### Maximum atomic spin moment and density of crystals that contain nickel, calculated

Scope: 12 crystals that contain nickel. Quantities: maximum atomic spin moment and density. All were calculated with PBE in VASP. These calculations do not show whether all of these crystals can be made. Some exist only on paper.

| crystal | structure | max. spin moment of an atom (μB) | density (g/cm³) |
|---|---|---|---|
| NiCuPt2 | P-6m2 | 0.8 | 15.351 |
| FeCo2Ni4Pt | P4mm | 2.8 | 10.738 |
| MnFeNi4Pd2 | P-4m2 | 3.6 | 9.243 |
| CoNiGe | P3m1 | 0.6 | 8.957 |
| MnFe2Ni2 | I4mm | 2.3 | 8.726 |
| Fe2Ni | cubic Laves | 2.1 | 8.053 |
| CaZrNi10 | P6/mmm | 0.4 | 7.485 |
| Ti4CoNiCu2 | P2_1/m | 1.1 | 6.461 |
| MgFe4NiO8 | R3m | 3.9 | 4.812 |
| CsNiI3 | P6_3/mmc | 1.2 | 4.794 |
| MgNiF4 | Cmmm | 1.7 | 3.853 |
| K2NiF4 | I4/mmm | 1.6 | 3.233 |

The maximum atomic spin moment ranges from 0.4 μB for CaZrNi10 to 3.9 μB for MgFe4NiO8. There is no clear trend between the maximum atomic spin moment and the density here. Grouped by whether they contain iron: mean maximum atomic spin moment is 2.9 μB for the 5 that do and 1.1 μB for those that do not.